**Computed values of lattice parameter a and density for crystals of space group R-3m that contain tellurium**

For 13 crystals of space group R-3m that contain tellurium, the lattice parameter a and density were obtained from PET-MAD-S 1.6+D3(BJ) calculations carried out with UPET 0.3.1, and the results are collected in the following table. The mean atomic mass given in the table is derived from the composition rather than from the calculations.

```
crystal    a (Å)  mean atomic mass (u)  density (g/cm³)
BeTe        3.94                 68.31             4.86
BTe         3.58                 69.20             5.69
ZnTe        4.28                 96.49             5.85
Sb2TeSe2    4.12                105.81             6.11
Sb2Te2Se    4.20                115.54             6.18
Sb8Te9      4.27                124.85             6.40
Sb2Te3      4.25                125.26             6.33
Bi2Te2S     4.25                141.04             7.48
Bi4Te3Se3   4.27                145.56             7.63
Bi2Te3      4.37                160.15             7.60
PbBi6Te10   4.40                161.00             7.66
Bi8Te9      4.40                165.90             7.90
Bi2TeI      4.35                168.12             7.38
```

A higher mean atomic mass is usually accompanied by a larger lattice parameter a in this table. Not every pair follows the trend. Sb2Te3, whose mean atomic mass is higher than that of ZnTe (125.26 u versus 96.49 u), has a lattice parameter a of 4.25 Å, which is smaller than the 4.28 Å found for ZnTe. The 6 crystals that contain bismuth have a mean lattice parameter a of 4.34 Å, compared with 4.09 Å for the others.